Calculated values of the minimum direct gaps are reported for 8 crystals that contain lutetium. VASP 6.6.1 was used throughout, with r2SCAN+rVV10 as the method. The atomic positions and cell parameters had been optimized with PBEsol before these calculations were performed. The values of the mean atomic mass follow from the formula of each crystal and are not computed quantities.

| crystal | minimum direct gap (eV) | mean atomic mass (u) |
|---|---|---|
| Lu2SeO2 (P-3m1) | 2.619 | 92 |
| LuNbO4 (P2/c) | 4.050 | 55 |
| LuYAl2O6 (P4/mmm) | 4.174 | 41 |
| LuNbO4 (I4_1/amd) | 4.522 | 55 |
| LuYO3 (R32) | 4.785 | 62 |
| Lu2O3 (P-3m1) | 5.001 | 80 |
| LuAlO3 (R3c) | 6.146 | 50 |
| LuF3 (P-3c1) | 9.031 | 58 |

The largest minimum direct gap in the table is found for LuF3 (9.031 eV), and the smallest for Lu2SeO2 (2.619 eV). Within this set, the mean atomic mass and the minimum direct gap appear to be unrelated.